## Computed maximum gap near the Fermi level and maximum shift of a host atom of selected sulfur vacancies in crystals that contain sulfur

For 15 sulfur vacancies in crystals that contain sulfur, the maximum gap near the Fermi level and maximum shift of a host atom were calculated with VASP 6.6.1 at the r2SCAN+D3(BJ) level and are given in the table.

| crystal | crystal structure | defect | max. gap near the Fermi level (eV) | max. shift of a host atom (Å) |
|---|---|---|---|---|
| Ga4Se3S | P3m1 | S vacancy, cell of 31 atoms | 0.502 | 0.11 |
| WS2 | P6_3/mmc | S vacancy, cell of 23 atoms | 0.507 | 0.05 |
| Mo4SeS7 | P3m1 | S vacancy (site 5 of 7), cell of 35 atoms | 0.291 | 0.08 |
| HfSnS4 | P3m1 | S vacancy (site 1 of 4), cell of 23 atoms | 0.849 | 0.65 |
| HfSn2SeS5 | P3m1 | S vacancy (site 2 of 5), cell of 35 atoms | 0.887 | 0.68 |
| W2Se3S | C2/m | S vacancy, cell of 23 atoms | 0.643 | 0.11 |
| W2MoTeS5 | Cm | S vacancy (site 2 of 5), cell of 26 atoms | 0.503 | 0.07 |
| W4TeS7 | P3m1 | S vacancy (site 3 of 7), cell of 35 atoms | 0.251 | 0.04 |
| In4Se3S | P3m1 | S vacancy, cell of 31 atoms | 0.622 | 0.22 |
| ZnIn2S4 | R3m | S vacancy (next to 3 In and 1 Zn), cell of 27 atoms | 1.034 | 1.46 |
| Ga2SeS | P-6m2 | S vacancy, cell of 31 atoms | 0.559 | 0.13 |
| Sn4SeS7 | P3m1 | S vacancy (site 7 of 7), cell of 35 atoms | 0.944 | 0.63 |
| W2Mo2SeS7 | P3m1 | S vacancy (site 2 of 7), cell of 35 atoms | 0.290 | 0.08 |
| SbSI | Pnma | S vacancy, cell of 23 atoms | 1.728 | 0.48 |
| Hf3TiS8 | P2/m | S vacancy (site 2 of 3), cell of 23 atoms | 1.269 | 0.38 |

Crystals with a larger maximum shift of a host atom mostly also have a larger maximum gap near the Fermi level. This does not hold for the S vacancy in HfSnS4 and the S vacancy in Hf3TiS8: the S vacancy in HfSnS4 has the larger maximum shift of a host atom of the two, 0.65 Å compared with 0.38 Å, while its maximum gap near the Fermi level of 0.849 eV is smaller than the 1.269 eV of the S vacancy in Hf3TiS8. The S vacancy in SbSI has the largest maximum gap near the Fermi level (1.728 eV) and the S vacancy in W4TeS7 the smallest (0.251 eV). Separating the 3 crystals that contain molybdenum from the others gives mean maximum gaps near the Fermi level of 0.361 eV and 0.816 eV, respectively.